The table covers 18 crystals of space group Pm. Its columns give the formation energy, density and volume per atom, as calculated with r2SCAN+D3(BJ) in VASP 6.6.1. The mean atomic mass is not a calculated result. It follows from the chemical formula.

| crystal | mean atomic mass (u) | formation energy (eV/atom) | density (g/cm³) | volume per atom (Å³) |
|---|---|---|---|---|
| TaNb2VO10 | 41.26 | -2.8063 | 5.772 | 11.9 |
| ZnCd2SnO4 | 59.11 | -1.2889 | 6.694 | 14.7 |
| YTaS6 | 57.78 | -1.2444 | 4.647 | 20.6 |
| HfWSe2S2 | 97.40 | -1.0218 | 7.722 | 20.9 |
| Nb2W2Se3S5 | 79.23 | -0.9811 | 6.668 | 19.7 |
| Nb2W2Te3S5 | 91.38 | -0.7849 | 6.941 | 21.9 |
| HfPt3Se5S3 | 104.56 | -0.7452 | 8.067 | 21.5 |
| Hf2Mo2Te5S3 | 106.92 | -0.7382 | 7.061 | 25.1 |
| W3MoTeSe3S4 | 95.02 | -0.7381 | 7.973 | 19.8 |
| WMoSe4 | 99.28 | -0.6834 | 8.031 | 20.5 |
| Hf2P3I3 | 103.83 | -0.6181 | 6.461 | 26.7 |
| W3MoTe2Se6 | 114.71 | -0.5054 | 8.708 | 21.9 |
| TaPtTe2Se2 | 131.53 | -0.4722 | 8.840 | 24.7 |
| In2Bi2Te5S | 131.77 | -0.3571 | 6.941 | 31.5 |
| TaW3Te5Se3 | 133.95 | -0.3344 | 9.210 | 24.2 |
| Re2W2TeSe7 | 118.37 | -0.3169 | 9.393 | 20.9 |
| Mo2Sn2Te5S3 | 96.96 | -0.2907 | 6.121 | 26.3 |
| PtW2MoTe8 | 139.96 | -0.1366 | 8.981 | 25.9 |

The formation energy and the volume per atom tend to rise together. A higher formation energy usually goes with a larger volume per atom. The tendency does not hold for Re2W2TeSe7 and Hf2Mo2Te5S3. The formation energy of Re2W2TeSe7 is higher: -0.3169 eV/atom against -0.7382 eV/atom. But its volume per atom is smaller: 20.9 Å³ against 25.1 Å³. An additional exception involves WMoSe4 and Nb2W2Te3S5. WMoSe4 has a higher formation energy, with -0.6834 eV/atom against -0.7849 eV/atom for Nb2W2Te3S5. Its volume per atom of 20.5 Å³ is nevertheless smaller than the 21.9 Å³ of Nb2W2Te3S5. The mean volume per atom is 17.8 Å³ for the 3 crystals that contain niobium. It is 23.0 Å³ for the rest.